**Crystals of space group Pmc2_1 that contain sulfur: lattice parameter c, lattice parameter b and mean nearest-neighbour distance**

The lattice parameter c, lattice parameter b and mean nearest-neighbour distance of 6 crystals of space group Pmc2_1 that contain sulfur are shown below. They were computed with LAMMPS at the Stillinger-Weber level.

```
crystal	c (Å)	b (Å)	mean nearest-neighbour distance (Å)
Hg2SeS	6.893	7.32	2.562
Cd2SeS	6.861	7.29	2.552
CdHgS2	6.751	7.16	2.529
ZnCdSeS	6.637	7.04	2.444
Zn2SeS	6.419	6.83	2.385
CdZnS2	6.495	6.83	2.391
```

Among these crystals, the mean nearest-neighbour distance is largest for Hg2SeS and smallest for Zn2SeS. The values are 2.562 Å and 2.385 Å. The lattice parameter c and the mean nearest-neighbour distance give the same order of the crystals, with no exception. In the series Zn2SeS 2.385 Å, Cd2SeS 2.552 Å, Hg2SeS 2.562 Å, one element moves down its group. The mean nearest-neighbour distance rises at each step.